# Calculated density of states near the Fermi level, bulk modulus, Debye temperature and lattice parameter a of crystals of space group Amm2 that contain nitrogen

This table collects calculated density of states near the Fermi level, bulk modulus, Debye temperature and lattice parameter a for 11 crystals of space group Amm2 that contain nitrogen, obtained with PBEsol in the unnamed code.

```
crystal   DOS within 0.2 eV of the Fermi level (states/eV per atom)  bulk modulus (GPa)  elastic Debye temperature (K)  a (Å)
Ta2VN3                                                         0.11               351.2                            683   2.80
Ta2VCN2                                                        0.21               311.4                            581   2.88
Nb3CN2                                                         0.26               291.3                            673   2.90
ZrHf3CN3                                                       0.26               270.9                            557   3.21
V3CN2                                                          0.29               297.1                            828   2.67
TaW2CN2                                                        0.33               386.4                            586   2.85
NbW2CN2                                                        0.34               377.4                            630   2.84
ZrNb3CN3                                                       0.35               296.0                            692   3.15
HfTi3N2                                                        0.46               213.3                            560   3.06
TiTaNbN3                                                       0.48               318.3                            704   2.80
TiTa2N3                                                        0.49               323.8                            644   2.81
```

Among these crystals, the density of states near the Fermi level is highest for TiTa2N3 (0.49 states/eV per atom) and lowest for Ta2VN3 (0.11 states/eV per atom). Sorting by the density of states near the Fermi level gives no clear order in the Debye temperature. Crystals that contain titanium, 3 in number, have a mean density of states near the Fermi level of 0.48 states/eV per atom, while the rest average 0.27 states/eV per atom.